**Mean nearest-neighbour distance and band gap in crystals of 5 elements**

Calculations with PBEsol, performed in GPAW, provide the mean nearest-neighbour distance and band gap of 13 crystals of 5 elements, which are shown in the table.

```
crystal,structure,mean nearest-neighbour distance (Å),band gap (eV)
ZrHfSiGeO8,I-4m2,1.7719,4.69
HfTiSiSnO8,Pmmm,1.9406,1.41
Ba2SrCaTi4O12,I4/mmm,2.1112,1.81
CaTiSnPbO6,F-43m,2.1210,3.01
BaMgHfTiO6,F-43m,2.1369,1.54
Li2Ga4CuAgS8,Amm2,2.3211,1.16
Al2GaInSe5S,Pm,2.3886,0.68
AlIn4BBi4P2,C222,2.5220,0.00
Na2CdSnSe3S,Cm,2.5535,0.82
Mg2Cd2Te2SeS,Pmm2,2.5977,1.14
Rb2KTi3P3Br6,P-62m,2.6273,0.00
Rb3Ge3I6BrCl2,Cm,2.8664,0.47
Rb2CaSnIBr5,Pmmm,3.0879,0.97
```

The mean nearest-neighbour distance and the band gap tend to move in opposite directions: most crystals with a larger mean nearest-neighbour distance have a smaller band gap. The comparison of Rb2CaSnIBr5 with AlIn4BBi4P2 runs against this pattern. Although Rb2CaSnIBr5 has a larger mean nearest-neighbour distance (3.0879 Å versus 2.5220 Å), its band gap of 0.97 eV is larger than that of AlIn4BBi4P2 (0.00 eV). In this set, Rb2CaSnIBr5 stands at the top in mean nearest-neighbour distance, with 3.0879 Å, and ZrHfSiGeO8 at the bottom, with 1.7719 Å. Measured band gaps are usually larger than those calculated with PBEsol.